### Crystals of space group P4/mmm: calculated band gaps

The table below contains 15 crystals of space group P4/mmm, together with their band gaps as calculated in SIESTA 5.4.2 with PBE. Before these calculations, the structures were relaxed with r2SCAN. The mean atomic mass is not a result of the calculations, but follows directly from the formula.

```
crystal      band gap (eV)  mean atomic mass (u)
SrTi2SnO6              1.5                  39.8
BaSrTi2O6              1.8                  41.7
K3TaNb2O9              1.5                  41.9
La2ScAlO6              2.9                  44.6
BaCaZr2O6              3.2                  45.6
SrTi2PbO6              1.9                  48.7
Ba2VInO6               0.0                  53.6
SrCaHf2O6              3.7                  58.1
Ba4SrSn5O15            0.6                  58.8
Ba2HfTiO6              2.3                  59.7
SrSn2PbO6              1.1                  62.8
KLaHf2O6               3.5                  63.1
ZrHf2TiC2N2            0.0                  68.5
BaHfSO2                2.0                  76.0
Cs2MgPbBr6             2.1                  97.7
```

For Ba4SrSn5O15 and Ba2HfTiO6, the mean atomic mass is nearly equal (58.8 u and 59.7 u), while the band gap differs markedly (0.6 eV and 2.3 eV). In this set of crystals, the band gap does not follow the mean atomic mass in any recognizable way. For the 3 crystals that contain tin, the band gap averages 1.1 eV. The other crystals average 2.1 eV.